**Crystals of space group Amm2 that contain oxygen and their calculated effective hole mass and band gap**

For this numerical experiment the effective hole mass and band gap of 8 crystals of space group Amm2 that contain oxygen were calculated with optB86b-vdW, using VASP, and the results are collected in the following table. The geometries entering the calculations had been obtained earlier by relaxation with PBEsol. Unlike the other columns, the mean atomic mass was not calculated but derived from the formula of each crystal.

```
crystal	hole mass (mₑ)	mean atomic mass (u)	band gap (eV)
Ca2ZrGeO6	1.7	34	3.0
Sr2ZrGeO6	1.5	44	2.4
BaSrZr2O6	1.3	50	3.3
Ba2ZrGeO6	1.5	53	2.2
ZrTiPb2O6	0.6	65	2.2
ZrGePb2O6	0.5	67	2.5
HfTiPb2O6	0.6	74	2.3
ZrHf2Pb3O9	0.6	81	2.7
```

Of all the crystals listed, Ca2ZrGeO6 shows the largest effective hole mass (1.7 mₑ) and ZrGePb2O6 the smallest (0.5 mₑ). A general tendency emerges from the data, in that a smaller effective hole mass is usually found in crystals with a higher mean atomic mass. One pair that departs from this trend is ZrHf2Pb3O9 and ZrGePb2O6. Although the mean atomic mass of ZrHf2Pb3O9 is higher (81 u compared with 67 u), its effective hole mass of 0.6 mₑ is larger than the 0.5 mₑ found for ZrGePb2O6. Splitting the table into the 4 crystals that contain lead and the rest, we obtain mean effective hole mass values of 0.6 mₑ and 1.5 mₑ, respectively.